The ionisation energy, electron affinity and minimum direct gap of sheets that contain selenium

We look at the ionisation energy, electron affinity and minimum direct gap of 10 sheets that contain selenium. The numbers are calculated, not measured. The method is HSEsol, and the program is VASP. The crystal structures were relaxed beforehand with PBE.

```
crystal,ionisation energy (eV),electron affinity (eV),minimum direct gap (eV)
Sn4Te3Se,4.583,3.4,1.14
Hf2Se3S,6.276,4.9,1.40
HfPtSe4,6.058,4.5,1.56
WMoTe2Se2,5.342,3.7,1.68
Bi2Se3,6.519,5.1,1.72
ZrSe2,6.168,5.0,1.87
MoSe2,5.830,3.9,1.95
WSe2,5.592,3.5,2.05
HfSe2,6.152,4.9,2.23
GeSe,4.829,3.3,3.25
```

The minimum direct gap is largest for GeSe (3.25 eV). It is smallest for Sn4Te3Se (1.14 eV). There is no clear tendency linking the minimum direct gap to the electron affinity here.